# Calculated mean nearest-neighbour distance, density and band gap of crystals of space group P6_3mc

Each row gives the mean nearest-neighbour distance, density and band gap of one of 15 crystals of space group P6_3mc, as calculated with AM05 in SIESTA 5.4.2.

```
crystal,mean nearest-neighbour distance (Å),density (g/cm³),band gap (eV)
WSiC2,1.9320,8.5,0.00
Ga3PN2,2.0253,5.2,0.00
WMo3N4,2.1370,11.1,0.00
ZrC,2.1763,5.4,0.50
SnC,2.1938,6.7,1.02
CuS,2.2298,4.6,0.00
MgZnSe2,2.5067,4.1,1.72
LiGaGe,2.6064,4.8,0.00
MgCd2Se3,2.6336,4.7,1.18
ZnCdTe2,2.7044,5.6,0.85
KZnAs,2.7345,3.4,0.17
ZnSnTe2,2.7629,5.0,0.36
KHgAs,2.8666,5.3,0.00
KMgAs,2.8789,2.3,0.46
KSnAs,2.9310,4.0,0.37
```

The 3 crystals that contain magnesium have a mean band gap of 1.12 eV, the others one of 0.27 eV. Sorting by band gap gives no recognisable order in mean nearest-neighbour distance.